We ran HSE06 calculations in VASP on 14 crystals that contain gallium, and the table shows the resulting minimum direct gaps. Structure relaxation was done separately with PBE+D3(BJ) before the calculations shown here. Note on the columns: the mean atomic mass follows from the formula alone and does not depend on the calculations.

| crystal | structure | mean atomic mass (u) | minimum direct gap (eV) |
|---|---|---|---|
| Ga2TeS | P-6m2 | 74.78 | 0.7 |
| LaGaTe3 | P3m1 | 118.29 | 0.7 |
| GaIn3TeSe3 | P3m1 | 97.34 | 0.8 |
| Ga3InTe4 | P3m1 | 104.30 | 0.9 |
| GaInTe2 | P-6m2 | 109.94 | 1.0 |
| GaTe | P-6m2 | 98.66 | 1.1 |
| TaGaAs2Br2 | Pm | 93.39 | 1.2 |
| Ga3InSe4 | P3m1 | 79.98 | 1.4 |
| GaCuBr4 | P2/m | 75.48 | 1.7 |
| GaCuBr4 | C2/m | 75.48 | 1.8 |
| GaInS2 | P3m1 | 62.17 | 1.9 |
| GaS | R-3m | 50.89 | 2.4 |
| GaS | P6_3mc | 50.89 | 2.7 |
| AlGaBN3 | P6_3mc | 24.92 | 2.8 |

Averaged over the 6 crystals that contain tellurium, the minimum direct gap is 0.9 eV, compared with 2.0 eV for the rest. On the whole, the mean atomic mass runs against the minimum direct gap: where the minimum direct gap is larger, the mean atomic mass tends to be lower. GaTe and Ga2TeS break the pattern: GaTe has the larger minimum direct gap of the two (1.1 eV versus 0.7 eV), and still its mean atomic mass (98.66 u) is higher than that of Ga2TeS (74.78 u). Not every crystal here is necessarily one that can be made. Calculations of this kind do not settle that question, and some entries exist only on paper.